This table collects calculated maximum gap near the Fermi level and change in volume per atom for 9 point defects in crystals that contain phosphorus. The method throughout is r2SCAN, and the program is VASP 6.6.1.

| crystal | crystal structure | defect | max. gap near the Fermi level (eV) | change in volume (%) |
|---|---|---|---|---|
| AlP | zinc blende | S-doped, cell of 54 atoms | 1.924 | -0.36 |
| GaAlP2 | P3m1 | S-doped, cell of 36 atoms | 1.818 | 0.19 |
| Al2BP3 | P3m1 | 8.33% Se | 1.101 | 0.84 |
| AlInB2P4 | Amm2 | Sn-doped, cell of 32 atoms | 0.556 | 1.53 |
| Al5As3P2 | R3m | Sn-doped, cell of 30 atoms | 0.847 | 1.92 |
| BP | zinc blende | Zn-doped, cell of 54 atoms | 1.067 | 2.17 |
| AlBP2 | P3m1 | Si-doped, cell of 36 atoms | 0.460 | 2.38 |
| Ga3In2As4P | R3m | Sn-doped, cell of 30 atoms | 0.239 | 2.59 |
| GaIn4P5 | Imm2 | 20% Se | 0.718 | 5.35 |

- The maximum gap near the Fermi level ranges from 0.239 eV for Sn-doped Ga3In2As4P to 1.924 eV for S-doped AlP.
- The change in volume per atom and the maximum gap near the Fermi level tend to run in opposite directions here. Where the change in volume per atom is larger, the maximum gap near the Fermi level is mostly smaller.
- Zn-doped BP and Sn-doped AlInB2P4 show an exception. The change in volume per atom is larger for Zn-doped BP (2.17 %, against 1.53 % for Sn-doped AlInB2P4), yet the maximum gap near the Fermi level of Zn-doped BP is larger: 1.067 eV against 0.556 eV.
- Averaged over the 3 crystals that contain indium, the maximum gap near the Fermi level is 0.504 eV, compared with 1.203 eV for the rest.